Effective electron mass and band gap in crystals that contain tin

Below you find the effective electron mass and band gap of 6 crystals that contain tin. None of these values were measured. They were calculated with MS2 in VASP. The structures used here were not relaxed with the same method. They were relaxed beforehand with PBEsol.

```
crystal           electron mass (mₑ)  band gap (eV)
Ge2SnN4 (P2_1/m)                0.18            1.4
GeSn3O8 (C2/m)                  0.19            1.3
SnO2 (P3_121)                   0.32            2.0
SrSnF4 (R-3m)                   0.62            3.5
Hf3SnO8 (P-43m)                 0.66            4.3
Hf2TiSnO8 (P3m1)                1.11            4.1
```

Which crystal has the largest band gap? The answer is Hf3SnO8, with 4.3 eV. The smallest band gap is found for GeSn3O8, with 1.3 eV. There is a tendency in the table. Crystals with a larger band gap generally show a larger effective electron mass. It holds for most crystals, but not necessarily for all. Not every crystal follows this trend. Compare Ge2SnN4 with GeSn3O8. Ge2SnN4 has the larger band gap of the two, 1.4 eV against 1.3 eV. Yet its effective electron mass is smaller, 0.18 mₑ against 0.19 mₑ.